The table lists net spin moment per atom, density of states near the Fermi level and work function for 8 sheets that contain sulfur. All values were calculated with PBEsol in GPAW. Before these calculations, all structures were relaxed with PBE.

| crystal | net moment per atom (μB) | DOS within 0.2 eV of the Fermi level (states/eV per atom) | work function (eV) |
|---|---|---|---|
| VSnS4 | 0.12 | 0.427 | 6.039 |
| ZrTiVS6 | 0.12 | 0.530 | 5.918 |
| VSn2S6 | 0.11 | 0.401 | 6.070 |
| VMo2S6 | 0.03 | 0.334 | 5.605 |
| Hf2VS6 | 0.11 | 0.491 | 5.962 |
| HfVS4 | 0.17 | 0.492 | 5.898 |
| TiVS4 | 0.12 | 0.578 | 5.734 |
| ZrVS4 | 0.17 | 0.559 | 5.888 |

Of the crystals in the table, TiVS4 has the highest density of states near the Fermi level, at 0.578 states/eV per atom. The lowest density of states near the Fermi level belongs to VMo2S6, at 0.334 states/eV per atom. A higher density of states near the Fermi level mostly goes with a larger net spin moment per atom. This is a tendency, not a strict rule. The tendency fails for TiVS4 and HfVS4. The density of states near the Fermi level is 0.578 states/eV per atom for TiVS4 and 0.492 states/eV per atom for HfVS4. The net spin moment per atom is 0.12 μB for TiVS4 and 0.17 μB for HfVS4, so that of TiVS4 is smaller.